### Results for crystals of 5 elements, band gap and effective hole mass

This log entry collects the band gap and effective hole mass of 12 crystals of 5 elements, calculated at the PBE level in VASP.

```
crystal,band gap (eV),hole mass (mₑ)
BaSrLi8B4O12 (Cmmm),4.073,2.40
Li2Al2SiGe3O12 (P1),3.608,2.40
Na4SiGeS4O2 (Cm),2.558,1.84
K4NbVAg2S8 (F222),1.407,1.57
MgHfZnSiO6 (R3),3.906,1.46
BaTiSnPbO6 (Imm2),2.479,1.04
Hf2TiSnPb4O12 (Imm2),2.407,0.63
Mg3Zn2Cd3Se3S5 (Cm),1.564,0.54
YScAl2In2N6 (C2),1.530,0.48
ScAl2Ga4InN8 (I-4m2),1.687,0.48
Al3BSbAs2P (Amm2),0.913,0.21
ZnBeCd3Te4Se (C222),0.869,0.20
```

The 3 crystals that contain silicon have a mean effective hole mass of 1.90 mₑ, against 0.84 mₑ for the rest. Set side by side, band gap and effective hole mass mostly move in the same direction, a larger band gap going with a larger effective hole mass. Compared with K4NbVAg2S8, Hf2TiSnPb4O12 has a larger band gap, 2.407 eV against 1.407 eV, and nevertheless a smaller effective hole mass, 0.63 mₑ against 1.57 mₑ. One more exception: MgHfZnSiO6 has a larger band gap than Na4SiGeS4O2 (3.906 eV against 2.558 eV), and yet its effective hole mass of 1.46 mₑ is smaller than Na4SiGeS4O2's 1.84 mₑ.

Usually PBE gives band gaps below the measured ones.